This entry covers 17 crystals that contain silver. Their density, density of states near the Fermi level and mean nearest-neighbour distance were calculated with LDA, using SIESTA 5.4.2. The mean atomic mass needs no calculation. The formula fixes it.

```
crystal      structure  mean atomic mass (u)  density (g/cm³)  DOS within 0.2 eV of the Fermi level (states/eV per atom)  mean nearest-neighbour distance (Å)
BaAlAgH6         F-43m                  30.9             4.17                                                       0.06                                1.931
Al4CuAg         P4/mmm                  46.6             4.54                                                       0.29                                2.505
Li2InAg          F-43m                  59.1             6.00                                                       0.31                                2.771
AlAg              Cmmm                  67.4             7.01                                                       0.26                                2.676
Al4Ni2AgRu      P4/mmm                  54.3             7.08                                                       0.46                                2.530
ScAlAg2        Heusler                  71.9             7.15                                                       0.39                                2.789
In2Ag2Si            Cm                  94.7             8.36                                                       0.36                                2.836
YInAg2         Heusler                 104.9             8.83                                                       0.33                                2.948
AgSn          I4_1/amd                 113.3             9.20                                                       0.34                                3.016
AlAg3            Fm-3m                  87.6             9.27                                                       0.25                                2.732
Ag2F         CdI2 type                  78.2             9.40                                                       0.12                                2.411
InAg           WC type                 111.3             9.58                                                       0.27                                2.904
NiCu2Ag          P-3m1                  73.4            10.07                                                       0.51                                2.474
Ni3CuAg2Sn2       Pmm2                  86.6            10.13                                                       0.50                                2.577
CdAg           WC type                 110.1            10.48                                                       0.30                                2.882
HfAg            P4/nmm                 143.2            13.11                                                       0.49                                2.823
AgW2         CdI2 type                 158.5            16.81                                                       0.67                                2.613
```

AgSn has the largest mean nearest-neighbour distance in the table, at 3.016 Å. BaAlAgH6 has the smallest, at 1.931 Å. The mean atomic mass and the mean nearest-neighbour distance tend to rise together. Some crystals do not follow this. AgW2 and In2Ag2Si do not fit the tendency. The mean atomic mass is 158.5 u for AgW2 and 94.7 u for In2Ag2Si. The mean nearest-neighbour distance is 2.613 Å for AgW2 and 2.836 Å for In2Ag2Si, so the mean nearest-neighbour distance of AgW2 is smaller.

Densities from LDA are usually slightly high. This follows from volumes that are slightly smaller than measured.